This table holds electron affinity, band gap and ionisation energy for 6 films with (100) faces, all calculated in SIESTA at the AM05 level. Geometry came from a prior PBEsol relaxation.

| crystal | crystal structure | film | electron affinity (eV) | band gap (eV) | ionisation energy (eV) |
|---|---|---|---|---|---|
| MgSiN2(100) | Pna2_1 | 13.2 Å | 2.23 | 2.34 | 4.6 |
| ZnSiN2(100) | Pna2_1 | 5.2 Å | 3.06 | 2.46 | 5.5 |
| Zn2CdSeS2(100) | Imm2 | 3.9 Å | 3.09 | 2.75 | 5.8 |
| MgGeN2(100) | Pna2_1 | 5.5 Å | 3.10 | 1.61 | 4.7 |
| ZrHfO4(100) | Cmmm | 10.2 Å | 4.27 | 2.49 | 6.8 |
| GaIn2As3(100) | Imm2 | 6.3 Å | 4.40 | 0.41 | 4.8 |

Band gap is largest for Zn2CdSeS2(100), at 2.75 eV, and smallest for GaIn2As3(100), at 0.41 eV. Band gap and ionisation energy tend to rise together: where band gap is larger, ionisation energy is usually higher.

MgSiN2(100) and GaIn2As3(100) break the pattern. Band gap: 2.34 eV for MgSiN2(100), 0.41 eV for GaIn2As3(100). Ionisation energy: 4.6 eV for MgSiN2(100), 4.8 eV for GaIn2As3(100), so the ionisation energy of MgSiN2(100) is lower. ZnSiN2(100) and ZrHfO4(100) have nearly the same band gap (2.46 eV, 2.49 eV) but clearly different ionisation energy (5.5 eV, 6.8 eV).